Bulk modulus and shear modulus of crystals that contain tin

All the values in the table below come from calculations, not measurements: PBE+D3 in CP2K was used to work out the bulk modulus and shear modulus of 16 crystals that contain tin.

| crystal | bulk modulus (GPa) | shear modulus (GPa) |
|---|---|---|
| ZnSnBr6 (R3) | 18.3 | 9.69 |
| In2Ag4SnSb (Pmm2) | 64.9 | 10.41 |
| SnS2 (I-42d) | 19.5 | 11.56 |
| Sn2TeSeS2 (P3m1) | 29.1 | 13.91 |
| GaGeSn2 (Cm) | 54.3 | 19.06 |
| GeSn2Sb (Cm) | 52.5 | 20.59 |
| Sn4SeS7 (P3m1) | 32.9 | 20.97 |
| SnS2 (CdI2 type) | 35.7 | 22.32 |
| SnS2 (P6_3mc) | 36.1 | 22.73 |
| SnS2 (Fd-3m) | 41.2 | 27.26 |
| LaSn3 (Cu3Au type) | 57.7 | 27.83 |
| ZnSnSeC (I2_12_12_1) | 78.0 | 37.06 |
| Ge9Sn (Imm2) | 53.9 | 40.17 |
| GeSn3C2 (Imm2) | 81.5 | 55.03 |
| ZnSnN2 (P-4m2) | 128.4 | 65.78 |
| SiGe2SnO8 (Pmmm) | 203.0 | 120.24 |

There is a tendency here: the higher the bulk modulus, the higher the shear modulus. It does not hold for every pair. Compared with SnS2 (CdI2 type), In2Ag4SnSb has the higher bulk modulus (64.9 GPa against 35.7 GPa), yet its shear modulus of 10.41 GPa is lower than the 22.32 GPa of SnS2 (CdI2 type). The highest bulk modulus in this table is that of SiGe2SnO8, 203.0 GPa, while the lowest is that of ZnSnBr6, 18.3 GPa. The mean bulk modulus is 32.4 GPa for the 6 crystals that contain sulfur, and 79.2 GPa for those that do not.